**Density of states near the Fermi level, mean nearest-neighbour distance and product of resistivity and mean free path of crystals of two elements**

Values of density of states near the Fermi level, mean nearest-neighbour distance and product of resistivity and mean free path for 15 crystals of two elements are given below. They were computed with VASP using PBE+rVV10L.

| crystal | DOS within 0.2 eV of the Fermi level (states/eV per atom) | mean nearest-neighbour distance (Å) | resistivity × mean free path (×10⁻¹⁶ Ω m²) |
|---|---|---|---|
| NbAl3 (I4/mmm) | 0.14 | 2.718 | 73.003 |
| NbN (WC type) | 0.11 | 2.230 | 63.255 |
| NbP (WC type) | 0.25 | 2.540 | 44.069 |
| TiRu (CsCl type) | 0.26 | 2.659 | 15.362 |
| ScAg (CsCl type) | 0.85 | 2.962 | 10.515 |
| SnAs (rock salt) | 0.33 | 2.887 | 9.478 |
| SnP (rock salt) | 0.33 | 2.783 | 9.098 |
| SnSb (rock salt) | 0.46 | 3.077 | 9.052 |
| Al2Pt (antifluorite) | 0.40 | 2.569 | 8.236 |
| ScPt (CsCl type) | 0.61 | 2.851 | 7.431 |
| NbC (WC type) | 0.83 | 2.271 | 7.086 |
| ScRu (CsCl type) | 0.94 | 2.772 | 6.346 |
| NbB2 (P6/mmm) | 0.34 | 2.009 | 6.034 |
| TaB2 (P6/mmm) | 0.34 | 2.006 | 5.807 |
| MoB2 (P6/mmm) | 0.50 | 1.968 | 5.221 |

Among the crystals listed, product of resistivity and mean free path is largest for NbAl3 and smallest for MoB2, with 73.003 ×10⁻¹⁶ Ω m² and 5.221 ×10⁻¹⁶ Ω m² respectively. In most cases, the higher the density of states near the Fermi level, the smaller the product of resistivity and mean free path. ScAg and NbB2 do not follow this tendency. The density of states near the Fermi level of ScAg is higher (0.85 states/eV per atom vs. 0.34 states/eV per atom), yet its product of resistivity and mean free path is larger than that of NbB2 (10.515 ×10⁻¹⁶ Ω m² vs. 6.034 ×10⁻¹⁶ Ω m²). For SnP 9.098 ×10⁻¹⁶ Ω m², SnAs 9.478 ×10⁻¹⁶ Ω m², SnSb 9.052 ×10⁻¹⁶ Ω m², where only one element changes down its group, product of resistivity and mean free path does not move in one direction throughout. Mean product of resistivity and mean free path: 38.689 ×10⁻¹⁶ Ω m² for the 5 crystals that contain niobium, 8.655 ×10⁻¹⁶ Ω m² for the rest.